# Point defects in crystals that contain oxygen and their calculated maximum atomic spin moment and change in volume per atom

The table below gives the maximum atomic spin moment and change in volume per atom of 13 point defects in crystals that contain oxygen. I calculated all values with PBEsol in VASP 6.6.1.

| crystal | crystal structure | defect | max. spin moment of an atom (μB) | change in volume (%) |
|---|---|---|---|---|
| Al2O3 | R-3c | 8.33% P | 0.34 | 10.789 |
| LiAlO2 | R-3m | P-doped, −0.75% biaxial strain in the (0001) plane, cell of 28 atoms | 0.31 | 4.870 |
| La2MgGeO6 | R-3 | Bi-doped, cell of 70 atoms | 0.22 | 2.966 |
| TiNbSbO6 | P-1 | 8.33% N | 0.50 | 1.602 |
| TiSiO4 | P2/c | 4.17% N | 0.52 | 1.422 |
| In6WO12 | R-3 | 8.33% N | 0.47 | 1.062 |
| ZrMn2SnO6 | R3 | Bi-doped, cell of 40 atoms | 4.33 | 0.832 |
| MgTiO3 | R-3 | 4.17% N | 0.50 | 0.578 |
| Hf2TiVO8 | Cm | 6.25% N | 0.76 | 0.311 |
| MgZnO2 | P3m1 | Cu-doped, cell of 36 atoms | 0.59 | -0.134 |
| ZnO | wurtzite | Cu-doped, cell of 36 atoms | 0.55 | -0.185 |
| K2NiO2 | I4/mmm | Sr-doped, −1% biaxial strain in the (001) plane, cell of 25 atoms | 1.14 | -1.009 |
| Ba2SrSn3O9 | P4/mmm | Fe-doped, cell of 30 atoms | 3.17 | -2.375 |

Crystals with a larger maximum atomic spin moment mostly have a smaller change in volume per atom. Compared with Cu-doped ZnO, Bi-doped ZrMn2SnO6 has a larger maximum atomic spin moment, 4.33 μB against 0.55 μB. Its change in volume per atom, however, is larger: 0.832 % for Bi-doped ZrMn2SnO6 and -0.185 % for Cu-doped ZnO. Al2O3 with 8.33% P and Bi-doped La2MgGeO6 form another exception. In my results the maximum atomic spin moment of Al2O3 with 8.33% P is 0.34 μB and that of Bi-doped La2MgGeO6 is 0.22 μB, making it the larger maximum atomic spin moment of the two. The change in volume per atom of Al2O3 with 8.33% P, however, is 10.789 %, which is larger than the 2.966 % found for Bi-doped La2MgGeO6. The change in volume per atom is largest for Al2O3 with 8.33% P and smallest for Fe-doped Ba2SrSn3O9, with values of 10.789 % and -2.375 %.